Below, the table shows the net spin moment per atom and formation energy of 6 crystals of three elements, as we calculate them with LDA in SIESTA. We do not calculate the mean atomic mass. We take it from the formula of each crystal.

| crystal | structure | net moment per atom (μB) | mean atomic mass (u) | formation energy (eV/atom) |
|---|---|---|---|---|
| NbCrTe4 | P2/m | 0.365 | 109 | −0.22 |
| CoNiRu2 | P3m1 | 0.350 | 80 | 0.13 |
| Hf2Ru3N5 | I4/mmm | 0.120 | 73 | −0.90 |
| VSn3O8 | Immm | 0.083 | 45 | −2.10 |
| TiNiSn | Amm2 | 0.082 | 75 | −0.18 |
| Al2CoIr | P4/mmm | 0.000 | 76 | −0.86 |

At 0.13 eV/atom, the formation energy of CoNiRu2 is the highest formation energy in the table. The lowest formation energy belongs to VSn3O8, with −2.10 eV/atom. Crystals with a higher mean atomic mass tend to have a higher formation energy as well. The trend breaks for NbCrTe4 and CoNiRu2. Although the mean atomic mass of NbCrTe4 is higher (109 u, compared with 80 u for CoNiRu2), the formation energy of NbCrTe4 is lower (−0.22 eV/atom, compared with 0.13 eV/atom).